**Table of ionisation energy and electron affinity for films that contain oxygen**

All values in the table were calculated with r2SCAN in VASP and give the ionisation energy and electron affinity of 15 films that contain oxygen. Before the calculations, each structure was relaxed with PBE.

| crystal | crystal structure | film | ionisation energy (eV) | electron affinity (eV) |
|---|---|---|---|---|
| HfSn3O8(010) | Cmmm | 6.9 Å | 8.0 | 5.85 |
| NbVO4(100) | I-4m2 | 7.8 Å | 4.9 | 4.74 |
| Na4IrO4(001) | I4/m | 7.1 Å | 4.0 | 3.22 |
| LaBO3(010) | P2_1/m | 7.7 Å | 6.5 | 2.32 |
| GeSnO4(010) | P2_1/c | 9.4 Å | 8.4 | 6.44 |
| TiGeO4(010) | Cmmm | 16.3 Å | 8.0 | 6.60 |
| SnSiO4(010) | Cmmm | 6.5 Å | 7.9 | 5.87 |
| NaNO2(010) | Imm2 | 11.0 Å | 6.6 | 4.22 |
| SnO2(001) | rutile | 8.1 Å | 6.8 | 5.90 |
| YCrO3(100) | Pnma | 5.6 Å | 4.6 | 3.28 |
| YNbO4(100) | P2_1 | 10.4 Å | 7.1 | 3.88 |
| Cs2O(11-20) | R-3m | 6.4 Å | 2.2 | 1.28 |
| NaAgO(110) | half-Heusler | 10.1 Å | 3.5 | 3.45 |
| NbVO5(100) | Pmn2_1 | 7.4 Å | 7.3 | 4.97 |
| TiO2(100) | – | 9 Å, O at the surface | 8.1 | 5.33 |

In general, the ionisation energy is higher for crystals whose electron affinity is larger. Compared with TiO2(100), SnO2(001) has the larger electron affinity (5.90 eV against 5.33 eV), yet its ionisation energy is lower, at 6.8 eV against 8.1 eV. The same holds for NaAgO(110) and LaBO3(010): although the electron affinity of NaAgO(110) (3.45 eV) is larger than that of LaBO3(010) (2.32 eV), the ionisation energy of NaAgO(110) (3.5 eV) is lower than that of LaBO3(010) (6.5 eV).